For 10 crystals that contain oxygen we calculated the band gap and effective electron mass with PBEsol+D3(BJ), using VASP 6.6.1, and the results are collected in the following table. With PBEsol+D3(BJ), calculated band gaps tend to come out smaller than the measured values.

| crystal | structure | band gap (eV) | electron mass (mₑ) |
|---|---|---|---|
| Al2O3 | R-3c | 6.2 | 0.4 |
| LaAlO3 | cubic perovskite | 3.5 | 0.5 |
| Ge2N2O | Imm2 | 2.5 | 0.3 |
| Mg3ZnGe2O8 | R-3m | 2.3 | 0.3 |
| MgZnO2 | R3m | 1.6 | 0.2 |
| SiGeSn2O8 | Immm | 1.5 | 0.2 |
| MgIn4CdO8 | F-43m | 1.5 | 0.2 |
| Mg3ZnSn2O8 | R-3m | 1.2 | 0.2 |
| LaBi2ClO4 | P4/mmm | 1.1 | 0.2 |
| AlSbO3 | cubic perovskite | 1.1 | 0.1 |

As a rule of thumb for this table, the band gap is larger in crystals whose effective electron mass is larger. LaAlO3 and Al2O3 go against this. Although LaAlO3 has the larger effective electron mass of the two, 0.5 mₑ against 0.4 mₑ, its band gap is smaller, 3.5 eV against 6.2 eV.